## Crystals of space group P31m: longitudinal speed of sound and lattice parameter a

For 7 crystals of space group P31m, the table gives the longitudinal speed of sound and lattice parameter a that the unnamed code yields at the r2SCAN+D3(BJ) level.

| crystal | longitudinal speed of sound (km/s) | a (Å) |
|---|---|---|
| Al3Ga2InAs6 | 5.3 | 6.98 |
| In6Sb2As3P | 3.9 | 7.56 |
| Al3In3SbAs3P2 | 5.0 | 7.16 |
| Zn3Hg3Te2Se3S | 3.4 | 7.29 |
| Zn3Hg3TeSe3S2 | 3.6 | 7.12 |
| Al3Ga2InP6 | 6.7 | 6.74 |
| Al3Ga2InN6 | 8.2 | 5.53 |

Al3Ga2InN6 shows the highest longitudinal speed of sound in the table (8.2 km/s), while Zn3Hg3Te2Se3S shows the lowest (3.4 km/s). Where the lattice parameter a is larger, the longitudinal speed of sound is usually lower.

In6Sb2As3P and Zn3Hg3Te2Se3S run against this tendency: In6Sb2As3P has the larger lattice parameter a of the two (7.56 Å against 7.29 Å), yet its longitudinal speed of sound, 3.9 km/s, is higher than that of Zn3Hg3Te2Se3S, 3.4 km/s. Averaged over the 3 crystals that contain gallium, the longitudinal speed of sound comes to 6.7 km/s, against 4.0 km/s for the rest. The longitudinal speed of sound drops at every step of the series Al3Ga2InN6 8.2 km/s, Al3Ga2InP6 6.7 km/s, Al3Ga2InAs6 5.3 km/s.